**Calculated mean nearest-neighbour distance and bulk modulus of crystals of space group P-4m2**

In this section we turn to 10 crystals of space group P-4m2, whose mean nearest-neighbour distance and bulk modulus were calculated with PBEsol using ABINIT and are set out in the table below.

\begin{tabular}{lrr}
\hline
crystal & mean nearest-neighbour distance (Å) & bulk modulus (GPa) \\
\hline
Ga2AsP & 2.3888 & 77 \\
MgHgSe2 & 2.5924 & 49 \\
Si5Sn3 & 2.5146 & 68 \\
MgHgS2 & 2.4729 & 59 \\
MgZnSe2 & 2.4821 & 55 \\
Ga2SbAs & 2.5229 & 59 \\
MgCdSe2 & 2.5871 & 49 \\
InBN2 & 1.7771 & 219 \\
GaAlSb2 & 2.6550 & 52 \\
CuInS2 & 2.3340 & 75 \\
\hline
\end{tabular}

A tendency can be seen between the two properties, in that a higher bulk modulus usually comes with a smaller mean nearest-neighbour distance. Compare Si5Sn3 and MgHgS2. Although the bulk modulus of Si5Sn3 is higher (68 GPa against 59 GPa), its mean nearest-neighbour distance (2.5146 Å) is larger than the 2.4729 Å of MgHgS2.